Here we give calculated gap between filled and empty levels and distance to the site's neighbours for 11 germanium-doped crystals that contain silicon. All values come from r2SCAN runs in VASP.

| crystal | crystal structure | defect | gap between filled and empty levels (eV) | mean distance to neighbours (Å) |
|---|---|---|---|---|
| ScNbSi2O8 | I-4m2 | Ge-doped, cell of 36 atoms | 3.307 | 1.7272 |
| KAlSiO4 | P31c | Ge-doped, cell of 42 atoms | 5.038 | 1.7387 |
| Zn2SiO4 | I-42d | Ge-doped, cell of 28 atoms | 3.109 | 1.7602 |
| Si5SnN8 | Pm | Ge-doped, cell of 28 atoms | 3.430 | 1.8694 |
| Si3SnO8 | Cmmm | Ge-doped, cell of 24 atoms | 3.792 | 1.8865 |
| Si3Sn3N8 | Pm | Ge-doped, cell of 28 atoms | 1.888 | 1.8890 |
| SiB3 | Imma | Ge-doped, cell of 32 atoms | 0.000 | 2.1072 |
| CdSiP2 | I-42d | Ge-doped, cell of 32 atoms | 1.614 | 2.3272 |
| SrSi2 | P4_332 | Ge-doped, cell of 24 atoms | 0.000 | 2.4609 |
| CoSi | P2_13 | Ge-doped, cell of 32 atoms | 0.000 | 2.5490 |
| WMoSi4 | P2 | Ge-doped, cell of 36 atoms | 0.031 | 2.6469 |

As the gap between filled and empty levels rises, the distance to the site's neighbours mostly drops, though not in every case. Ge-doped Si3SnO8 runs against this trend: its gap between filled and empty levels is larger than that of Ge-doped ScNbSi2O8 (3.792 eV against 3.307 eV), yet its distance to the site's neighbours, at 1.8865 Å, is larger than the 1.7272 Å of Ge-doped ScNbSi2O8.